# Computed change in volume per atom and density of states near the Fermi level of point defects in crystals that contain carbon

We calculated change in volume per atom and density of states near the Fermi level for 10 point defects in crystals that contain carbon. The method was PBE, and the program was GPAW.

```
crystal   crystal structure                      defect  change in volume (%)  DOS within 0.4 eV of the Fermi level (states/eV per atom)
Si3C                  P-4m2                     16.7% P                -0.605                                                       0.18
Mo3PC2                  R32  Se-doped, cell of 24 atoms                 4.212                                                       0.38
Ta3AlC2            P6_3/mmc                    16.7% Fe                -0.074                                                       0.31
Al2Mo4CN              P-3m1                      25% Zn                -0.386                                                       0.71
Ti8C5                  R-3m                       20% P                10.213                                                       0.51
Si3Ge5C2                 Cm                      10% Sb                 2.369                                                       0.13
W2C                   P-31m   B-doped, cell of 27 atoms                 0.520                                                       0.54
TaSiC2                 P3m1                      25% As                16.114                                                       0.32
SiSn2C                 P3m1                     11.1% N                 0.266                                                       0.21
NbSiC2               P6_3mc  Ta-doped, cell of 32 atoms                 0.032                                                       0.40
```

For the density of states near the Fermi level, Si3Ge5C2 with 10% Sb marks the low end of the table and Al2Mo4CN with 25% Zn the high end. Knowing the density of states near the Fermi level of a crystal here says little about its change in volume per atom.